# Results for crystals of space group P-6m2 that contain nitrogen: lattice parameter a and minimum direct gap

We calculate the lattice parameter a and minimum direct gap of 7 crystals of space group P-6m2 that contain nitrogen with vdW-DF-cx in SIESTA, and the table below gives the results. The formula alone gives the mean atomic mass, so this column is not a calculated result.

```
crystal	a (Å)	mean atomic mass (u)	minimum direct gap (eV)
Sc3GaN4	3.641	32.6	1.22
CaInH2N	3.547	34.2	0.74
InBAsN	3.514	53.6	0.77
GaBAsN	3.319	42.4	0.76
AlBAsN	3.286	31.7	0.73
GaBN2	2.954	27.1	1.88
BN	2.527	12.4	4.20
```

We see lattice parameter a and mean atomic mass move together in most rows: a crystal with a larger lattice parameter a usually has a higher mean atomic mass. Sc3GaN4 and InBAsN go against this tendency. The lattice parameter a of Sc3GaN4 is larger (3.641 Å against 3.514 Å), yet its mean atomic mass is lower (32.6 u against 53.6 u). Going down the group in the series AlBAsN 3.286 Å, GaBAsN 3.319 Å, InBAsN 3.514 Å, the lattice parameter a increases at every step.